### Calculated maximum shift of a host atom and outward shift of the neighbours of point defects in crystals that contain silver

We calculated the maximum shift of a host atom and outward shift of the neighbours of 12 point defects in crystals that contain silver with EAM in LAMMPS and give the results in the table.

| crystal | crystal structure | defect | max. shift of a host atom (Å) | mean outward shift of neighbours (Å) |
|---|---|---|---|---|
| Ti2Ag | I4/mmm | Ag-on-Ti antisite, cell of 27 atoms | 0.009 | 0.00 |
| AgAu3 | Cu3Au type | Au-on-Ag antisite, cell of 32 atoms | 0.010 | -0.01 |
| AlAg3 | Cu3Au type | Al-on-Ag antisite, cell of 32 atoms | 0.013 | 0.00 |
| Ti6AgAu | Fm-3m | Ag-on-Ti antisite, cell of 32 atoms | 0.014 | 0.00 |
| Ag6AuPd | P4/mmm | Ag-on-Au antisite, cell of 32 atoms | 0.014 | 0.01 |
| Ag | R-3m | Ag vacancy (site 2 of 2), cell of 26 atoms | 0.020 | -0.01 |
| CoCu2Ag | Pmm2 | Co-on-Cu antisite (site 1 of 2), cell of 32 atoms | 0.033 | -0.02 |
| AgAu7 | Fm-3m | Au vacancy (next to 12 Au), cell of 31 atoms | 0.037 | -0.04 |
| Ag2AuPd | Pmm2 | Ag vacancy (next to 6 Ag, 4 Au and 2 Pd), cell of 31 atoms | 0.075 | -0.04 |
| Al3Ag | C2/m | Al vacancy (next to 3 Ag and 9 Al), cell of 35 atoms | 0.085 | -0.06 |
| Ag3Au5 | I4/mmm | Au vacancy (next to 4 Ag and 8 Au), cell of 31 atoms | 0.102 | -0.03 |
| Ni7Ag | Fm-3m | Ni vacancy (next to 2 Ag and 10 Ni), cell of 31 atoms | 0.162 | -0.02 |

Of the crystals in the table, the Ni vacancy in Ni7Ag has the largest maximum shift of a host atom, 0.162 Å, and the Ag-on-Ti antisite in Ti2Ag the smallest, 0.009 Å. In most cases a crystal whose outward shift of the neighbours is larger than another's has a maximum shift of a host atom that is smaller. The Ni vacancy in Ni7Ag and the Au vacancy in AgAu7 go the other way. Although the outward shift of the neighbours of the Ni vacancy in Ni7Ag is larger (-0.02 Å versus -0.04 Å), its maximum shift of a host atom of 0.162 Å is larger than the 0.037 Å found for the Au vacancy in AgAu7.